The table below lists the change in volume per atom, distance to the site's neighbours and maximum gap near the Fermi level of 7 point defects in crystals that contain gallium, all of which I calculated with r2SCAN in VASP.

```
crystal	crystal structure	defect	change in volume (%)	mean distance to neighbours (Å)	max. gap near the Fermi level (eV)
Sc2AlGaO6	Cm	25% Mg	-1.240	1.9611	2.86
GaN	rock salt	6.25% Co	-1.063	2.0623	0.99
AlGaSbAs	Pmm2	Cd-doped, cell of 32 atoms	0.997	2.6938	0.43
Al2GaInP4	R3m	Se-doped, cell of 32 atoms	0.860	2.5404	1.20
Ga5As3P2	I-4m2	Si-doped, cell of 30 atoms	-0.176	2.3824	1.35
Al2GaInSb4	Cm	25% Te	3.259	2.8369	0.57
GaAlAs2	P3m1	Be-doped, cell of 48 atoms	-1.225	2.3034	1.35
```

The distance to the site's neighbours ranges from 1.9611 Å for Sc2AlGaO6 with 25% Mg to 2.8369 Å for Al2GaInSb4 with 25% Te. When I compared the distance to the site's neighbours with the change in volume per atom, a larger distance to the site's neighbours was most of the time linked to a larger change in volume per atom. I noticed at least one case that does not fit. With 2.3034 Å, the distance to the site's neighbours of Be-doped GaAlAs2 is larger than the 2.0623 Å of GaN with 6.25% Co, but the change in volume per atom of Be-doped GaAlAs2 is smaller, at -1.225 % against -1.063 %.